**Calculated volume per atom and density for crystals of three elements**

Listed below are the volume per atom and density of 13 crystals of three elements, as calculated with AM05 in SIESTA 5.4.2. The mean atomic mass in the table is not a calculated result. It follows directly from the formula.

| crystal | mean atomic mass (u) | volume per atom (Å³) | density (g/cm³) |
|---|---|---|---|
| CsPbI3 (I4/mcm) | 144.2 | 48.937 | 4.89 |
| LuPO4 (I4_1/amd) | 45.0 | 11.456 | 6.52 |
| Ni3Pb2S2 (R-3m) | 93.5 | 17.403 | 8.92 |
| Cd2TeS (R3m) | 96.1 | 29.194 | 5.47 |
| PtBiSe (P2_13) | 161.0 | 22.798 | 11.73 |
| ScAlN2 (P4/mmm) | 25.0 | 9.967 | 4.16 |
| CuAu3Sn4 (P-3m1) | 141.2 | 21.686 | 10.81 |
| SrPd2P2 (I4/mmm) | 72.5 | 17.241 | 6.98 |
| MnInNi2 (Heusler) | 71.8 | 13.361 | 8.92 |
| ScNbO4 (Cmmm) | 33.6 | 11.817 | 4.73 |
| AlWS4 (Cmmm) | 56.5 | 18.780 | 5.00 |
| YScCu2 (P4/mmm) | 65.2 | 18.204 | 5.95 |
| La4SbAs3 (Pm-3m) | 112.8 | 30.078 | 6.23 |

Looking at the volume per atom column, the values range from 9.967 Å³ for ScAlN2 up to 48.937 Å³ for CsPbI3. On the whole, a higher mean atomic mass tends to come with a larger volume per atom. An exception: SrPd2P2 has a mean atomic mass of 72.5 u and AlWS4 one of 56.5 u, so the mean atomic mass of SrPd2P2 is higher. Even so, the volume per atom of SrPd2P2 (17.241 Å³) is smaller than that of AlWS4 (18.780 Å³).